This table collects calculated values of formation energy, bulk modulus, density and minimum optical phonon frequency for 6 crystals that contain rhenium. The calculations used PBE as implemented in CP2K.

| crystal | structure | formation energy (eV/atom) | bulk modulus (GPa) | density (g/cm³) | min. optical phonon at Γ (cm⁻¹) |
|---|---|---|---|---|---|
| TaRe2 | I4/mmm | -0.115 | 308 | 19.322 | 123 |
| ReGe2 | I4/mmm | 0.255 | 165 | 11.947 | 142 |
| LiRePb2O6 | Fm-3m | -1.563 | 94 | 9.035 | -139 |
| ReMoTe2C2 | P2/m | 0.787 | 143 | 8.635 | -366 |
| ReO3 | ReO3 type | -1.727 | 245 | 7.315 | 359 |
| ReMoO6 | P4mm | -1.787 | 183 | 5.729 | -30 |

Crystals with a higher minimum optical phonon frequency tend to have a higher bulk modulus as well. ReGe2 and TaRe2 form an exception. The minimum optical phonon frequency of ReGe2 (142 cm⁻¹) is higher than that of TaRe2 (123 cm⁻¹). Even so, the bulk modulus of ReGe2 (165 GPa) is lower than that of TaRe2 (308 GPa). Of all crystals in the table, TaRe2 has the highest bulk modulus, at 308 GPa. The lowest bulk modulus belongs to LiRePb2O6, at 94 GPa. In the table of phonon frequencies, a negative value denotes an imaginary frequency. Such a frequency shows that the structure is not stable in this form.